Mean nearest-neighbour distance and surface energy across films that contain nitrogen

This table lists 9 films that contain nitrogen. For each one it gives the mean nearest-neighbour distance and surface energy. All values were calculated with PET-OMAD-S in UPET.

```
crystal         crystal structure    film  mean nearest-neighbour distance (Å)  surface energy (J/m²)
Re3N(11-20)                 P-6m2   5.6 Å                                2.189                    3.6
Ta3CN2(010)                  Imm2   9.0 Å                                2.040                    3.5
HfNbCN(11-20)                 R3m   6.3 Å                                2.102                    3.1
ZrTa2N3(10-10)              P-62m   4.6 Å                                1.979                    3.0
Nb2N(10-10)                 P-31m   4.6 Å                                2.045                    2.5
HfTaN2(11-20)               P-6m2   4.5 Å                                2.047                    2.5
MgZrN2(10-10)                R-3m   3.7 Å                                2.023                    2.2
ZrTiN2(110)                P4/mmm   8.8 Å                                2.123                    1.3
LiZnN(110)           half-Heusler  10.3 Å                                2.049                    1.1
```

In this set of crystals, the mean nearest-neighbour distance and the surface energy don't show a clear connection. Here's a pair worth a look. Mean nearest-neighbour distance: 2.047 Å for HfTaN2(11-20), 2.049 Å for LiZnN(110). Close. Surface energy: 2.5 J/m² and 1.1 J/m². Not close.